## Calculated change in volume per atom and distance to the site's neighbours across silicon-doped crystals

We run MACE with MACE-MPA-0 on 13 silicon-doped crystals and report their calculated change in volume per atom and distance to the site's neighbours in the table.

| crystal | crystal structure | defect | change in volume (%) | mean distance to neighbours (Å) |
|---|---|---|---|---|
| PbF2 | fluorite | Si-doped, cell of 24 atoms | 8.1 | 2.75 |
| ScN | rock salt | Si-doped, cell of 32 atoms | 4.0 | 2.46 |
| ZrO2 | P2_1/c | Si-doped, cell of 24 atoms | 1.6 | 2.28 |
| Y2PCl3 | P4/mmm | Si-doped, cell of 24 atoms | 0.9 | 2.83 |
| AlInP2 | P3m1 | Si-doped, cell of 36 atoms | 0.5 | 2.49 |
| CsFe2As2 | I4/mmm | Si-doped, cell of 25 atoms | 0.4 | 2.23 |
| GaBP2 | R3m | Si-doped, +1.6% biaxial strain in the (0001) plane, cell of 28 atoms | 0.1 | 2.23 |
| Al5InAs6 | P-3m1 | Si-doped, cell of 36 atoms | 0.0 | 2.64 |
| AlGa2In3P6 | P3m1 | Si-doped, cell of 36 atoms | -0.5 | 2.33 |
| Al2O3 | R3m | Si-doped, cell of 35 atoms | -0.7 | 1.74 |
| AlGa2As3 | Imm2 | Si-doped, cell of 30 atoms | -1.1 | 2.42 |
| Sc2AlN3 | P-3m1 | Si-doped, cell of 24 atoms | -1.1 | 2.04 |
| ZrHfGe2O8 | I-4 | Si-doped, cell of 24 atoms | -1.3 | 1.68 |

Where the change in volume per atom is larger, the distance to the site's neighbours is usually larger too. Si-doped ZrO2 and Si-doped Al5InAs6 run against this tendency: Si-doped ZrO2 has the larger change in volume per atom of the two (1.6 % against 0.0 %), yet its distance to the site's neighbours, 2.28 Å, is smaller than that of Si-doped Al5InAs6, 2.64 Å.